**Calculated minimum optical phonon frequency, mean nearest-neighbour distance and density for crystals of three elements**

The table below lists the minimum optical phonon frequency, mean nearest-neighbour distance and density of 10 crystals of three elements, calculated with PET-OMat-S+D3(BJ) in UPET 0.3.1. The mean atomic mass needs no calculation of this kind, since it is fixed by the formula of each crystal.

```json
[
  {"crystal": "Hg6TeS5", "structure": "C2", "min. optical phonon at Γ (cm⁻¹)": 13.3, "mean nearest-neighbour distance (Å)": 2.58, "mean atomic mass (u)": 124, "density (g/cm³)": 7.6},
  {"crystal": "MgPb3I8", "structure": "P2/m", "min. optical phonon at Γ (cm⁻¹)": 19.3, "mean nearest-neighbour distance (Å)": 3.10, "mean atomic mass (u)": 138, "density (g/cm³)": 5.8},
  {"crystal": "WMoSe4", "structure": "P-6m2", "min. optical phonon at Γ (cm⁻¹)": 23.8, "mean nearest-neighbour distance (Å)": 2.53, "mean atomic mass (u)": 99, "density (g/cm³)": 8.3},
  {"crystal": "InAgCl4", "structure": "C2/m", "min. optical phonon at Γ (cm⁻¹)": 31.5, "mean nearest-neighbour distance (Å)": 2.56, "mean atomic mass (u)": 61, "density (g/cm³)": 4.0},
  {"crystal": "AlIn2P3", "structure": "Imm2", "min. optical phonon at Γ (cm⁻¹)": 64.1, "mean nearest-neighbour distance (Å)": 2.42, "mean atomic mass (u)": 58, "density (g/cm³)": 4.1},
  {"crystal": "LiNbO2", "structure": "P6_3/mmc", "min. optical phonon at Γ (cm⁻¹)": 64.8, "mean nearest-neighbour distance (Å)": 2.11, "mean atomic mass (u)": 33, "density (g/cm³)": 5.8},
  {"crystal": "ZrSeS", "structure": "C2/m", "min. optical phonon at Γ (cm⁻¹)": 67.9, "mean nearest-neighbour distance (Å)": 2.59, "mean atomic mass (u)": 67, "density (g/cm³)": 4.8},
  {"crystal": "CeAg2As2", "structure": "P-3m1", "min. optical phonon at Γ (cm⁻¹)": 78.8, "mean nearest-neighbour distance (Å)": 2.70, "mean atomic mass (u)": 101, "density (g/cm³)": 7.9},
  {"crystal": "K2BrCl", "structure": "R-3m", "min. optical phonon at Γ (cm⁻¹)": 88.4, "mean nearest-neighbour distance (Å)": 3.18, "mean atomic mass (u)": 48, "density (g/cm³)": 2.4},
  {"crystal": "KCuH3", "structure": "I4/mcm", "min. optical phonon at Γ (cm⁻¹)": 106.9, "mean nearest-neighbour distance (Å)": 1.82, "mean atomic mass (u)": 21, "density (g/cm³)": 3.2}
]
```

The minimum optical phonon frequency ranges from 13.3 cm⁻¹ for Hg6TeS5 to 106.9 cm⁻¹ for KCuH3. Crystals with a higher mean atomic mass tend to have a lower minimum optical phonon frequency, though the trend is not strict. Not every pair follows it, however. For CeAg2As2 the mean atomic mass is 101 u and for InAgCl4 it is 61 u, so CeAg2As2 has the higher mean atomic mass, but its minimum optical phonon frequency of 78.8 cm⁻¹ is higher than the 31.5 cm⁻¹ found for InAgCl4.